Calculated density and volume per atom of crystals that contain oxygen

Using VASP 6.6.1, PBE calculations were carried out for 19 crystals that contain oxygen. The table holds their calculated density and volume per atom. No calculation was needed for the mean atomic mass, which followed from the formula.

| crystal | density (g/cm³) | mean atomic mass (u) | volume per atom (Å³) |
|---|---|---|---|
| HfO2 (P4mm) | 10.6 | 70.16 | 11.04 |
| HfO2 (P2_1/c) | 10.0 | 70.16 | 11.67 |
| Bi2O (I4/mmm) | 9.6 | 144.65 | 25.01 |
| LiTaO2 (R-3m) | 9.4 | 54.97 | 9.68 |
| LaHfO (Cmmm) | 9.4 | 111.13 | 19.73 |
| LuGe3O (Pm-3m) | 7.7 | 81.77 | 17.60 |
| YZr2O2 (P-3m1) | 6.6 | 60.67 | 15.26 |
| BiSb2O2 (P4/mbm) | 6.4 | 96.90 | 25.17 |
| Zr3O2 (P-3m1) | 6.2 | 61.13 | 16.28 |
| Cs3LuO3 (Pm-3m) | 5.9 | 88.81 | 24.96 |
| PrScO3 (Pnma) | 5.8 | 46.77 | 13.38 |
| MgZn2O3 (R32) | 5.6 | 33.84 | 10.07 |
| In2Te2O (P1) | 4.9 | 100.17 | 34.04 |
| TeO5 (Cmmm) | 3.7 | 34.60 | 15.49 |
| SrAlO4 (P2/c) | 3.4 | 29.77 | 14.45 |
| B2N3O (P-4m2) | 2.6 | 13.27 | 8.59 |
| Li2AlO2 (I4/mmm) | 2.5 | 14.57 | 9.79 |
| SiO2 (I-42d) | 2.1 | 20.03 | 15.52 |
| CaH12Cl2O6 (P321) | 1.7 | 10.43 | 10.33 |

Where the mean atomic mass was higher, the volume per atom was usually larger too. HfO2 (P4mm) and SiO2 went against this tendency. HfO2 (P4mm) had the higher mean atomic mass (70.16 u against 20.03 u), yet its volume per atom (11.04 Å³) was smaller than that of SiO2 (15.52 Å³). In2Te2O had the largest volume per atom, at 34.04 Å³, and B2N3O the smallest, at 8.59 Å³.

PBE tends to give slightly too large volumes. The resulting densities are correspondingly slightly too low.